Computed values of the volume per atom, minimum direct gap and density are given for 12 crystals of three elements. We used PBEsol within VASP 6.6.1. The calculations do not produce the mean atomic mass. We obtain it from the formula of each crystal.

```
crystal   structure  mean atomic mass (u)  volume per atom (Å³)  minimum direct gap (eV)  density (g/cm³)
TaTlO3        Fd-3m                    87                15.066                      1.2             9.55
SrHfN2         R-3m                    74                13.965                      0.7             8.74
Pb3SeS2      I4/mmm                   127                26.619                      0.1             7.95
ZrSeO         P2_13                    62                16.253                      2.5             6.34
ZnCdSe2      P6_3mc                    84                25.240                      0.6             5.52
NaCoO2         R-3m                    28                 9.274                      0.9             5.10
Sc6InN7        R-3m                    34                11.389                      1.1             5.03
Ba2TeS         R-3m                   109                36.426                      1.8             4.95
ZnBe3Se4        R3m                    51                18.273                      2.8             4.64
MnSiN2       Pna2_1                    28                10.398                      1.4             4.43
Ca2BrCl3      P-6m2                    44                34.271                      4.0             2.15
LiMgH3          R3c                     7                 9.196                      4.2             1.24
```

Among these crystals, the minimum direct gap is largest for LiMgH3 (4.2 eV). It is smallest for Pb3SeS2 (0.1 eV). A higher density usually goes with a smaller minimum direct gap in this set.

An exception appears for TaTlO3 and ZnCdSe2. Their densities are 9.55 g/cm³ and 5.52 g/cm³, so the density of TaTlO3 is higher. Their minimum direct gaps are 1.2 eV and 0.6 eV, so the minimum direct gap of TaTlO3 is larger. ZrSeO and Sc6InN7 form one more exception. The higher density belongs to ZrSeO (6.34 g/cm³, compared with 5.03 g/cm³ for Sc6InN7). The minimum direct gap of ZrSeO, at 2.5 eV, is larger than the 1.1 eV found for Sc6InN7.